**Sheets that contain tellurium, with computed mean nearest-neighbour distance and in-plane Young's modulus**

The following values of mean nearest-neighbour distance and in-plane Young's modulus were computed for 16 sheets that contain tellurium. All calculations were performed with PET-OMat-S in UPET.

| crystal | mean nearest-neighbour distance (Å) | in-plane Young's modulus (N/m) |
|---|---|---|
| WTeS | 2.518 | 103.2 |
| V2TeSe3 | 2.539 | 59.9 |
| Ga2TeSe | 2.539 | 58.8 |
| Al2TeSe | 2.575 | 49.0 |
| GaIn5Te2Se3S | 2.614 | 45.4 |
| CrTe2 | 2.706 | 23.2 |
| PtTe2 | 2.708 | 53.1 |
| MoTe2 | 2.734 | 73.3 |
| NbWTe4 | 2.764 | 47.9 |
| ScTeI | 2.916 | 32.6 |
| SbTeCl | 2.924 | 29.1 |
| ZrTe2 | 2.932 | 39.2 |
| GeBi2Te4 | 3.044 | 63.3 |
| SnSb2Te4 | 3.081 | 56.9 |
| PbSb2Te4 | 3.107 | 55.0 |
| SnBi2Te4 | 3.119 | 58.5 |

At one end of the range lies SnBi2Te4, whose mean nearest-neighbour distance of 3.119 Å is the largest in the table. At the other end lies WTeS, with 2.518 Å. If the crystals are sorted by in-plane Young's modulus, the values of mean nearest-neighbour distance show no recognisable trend. With in-plane Young's modulus values of 58.8 N/m and 58.5 N/m, Ga2TeSe and SnBi2Te4 are nearly matched, but the mean nearest-neighbour distance of Ga2TeSe (2.539 Å) differs clearly from that of SnBi2Te4 (3.119 Å).